### Computed density and lattice parameter a across crystals with the zinc-blende structure that contain bromine

Here are 7 crystals with the zinc-blende structure that contain bromine with their density and lattice parameter a. Every value was computed with PBEsol, and the runs were done in VASP 6.6.1.

| crystal | density (g/cm³) | a (Å) |
|---|---|---|
| LiBr | 2.9 | 5.8068 |
| CuBr | 5.5 | 5.5901 |
| KBr | 2.0 | 7.3183 |
| AuBr | 8.1 | 6.0963 |
| RbBr | 2.5 | 7.6453 |
| AgBr | 5.4 | 6.1360 |
| NaBr | 2.5 | 6.5220 |

The density spans from 2.0 g/cm³ for KBr up to 8.1 g/cm³ for AuBr. As a rule, though not without exceptions, a crystal with a larger lattice parameter a in this table has a lower density. Not every crystal fits, though. AuBr has a lattice parameter a of 6.0963 Å against 5.8068 Å for LiBr, but its density, at 8.1 g/cm³, is higher than the 2.9 g/cm³ of LiBr. The lattice parameter a hardly separates AuBr from AgBr (6.0963 Å against 6.1360 Å), while the density does, at 8.1 g/cm³ and 5.4 g/cm³.